### Density and volume per atom across crystals of two elements

The table below covers 14 crystals of two elements. The density and volume per atom in it were calculated with CHGNet 0.3.0, using the chgnet package. You get the mean atomic mass straight from the formula, so it isn't a calculated result.

```
crystal   structure  density (g/cm³)  volume per atom (Å³)  mean atomic mass (u)
NaHg2        P6/mmm              8.9                26.460                   141
ScIn3    Cu3Au type              6.8                23.912                    97
TiSe2        rutile              4.9                23.139                    69
MgS          P6_3mc              2.0                23.074                    28
LuZn      CsCl type              9.3                21.472                   120
ZrZn      CsCl type              7.0                18.569                    78
Al5W         P6_322              5.7                15.602                    53
NbIr3    Cu3Au type             18.3                15.228                   167
MoP          I4_1md              7.2                14.568                    63
Ni3Sn    Cu3Au type              9.4                12.962                    74
MnP            Pnma              6.0                11.897                    43
Ru3O4         Fd-3m              7.7                11.296                    52
CO2              C2              2.6                 9.488                    15
Be5Pt         F-43m              7.4                 8.923                    40
```

For density, the two ends are NbIr3 at 18.3 g/cm³ and MgS at 2.0 g/cm³. So density and mean atomic mass tend to rise together, and a higher density generally means a higher mean atomic mass. Against the trend, Be5Pt has a higher density than TiSe2, 7.4 g/cm³ against 4.9 g/cm³, and a mean atomic mass that is lower, 40 u against 69 u. For TiSe2, the atoms are heavier than for Be5Pt, yet the density is lower. Since density is mean atomic mass over volume per atom, the larger volume per atom of TiSe2 (23.139 Å³ compared with 8.923 Å³) accounts for this. There is another exception in Ru3O4 and ScIn3. Of the two, Ru3O4 has the higher density, 7.7 g/cm³ against 6.8 g/cm³, yet its mean atomic mass is lower than that of ScIn3: 52 u compared with 97 u. Here the extra room wins. ScIn3 has a volume per atom of 23.912 Å³ against 11.296 Å³ for Ru3O4, and that is why it ends up less dense despite its heavier atoms.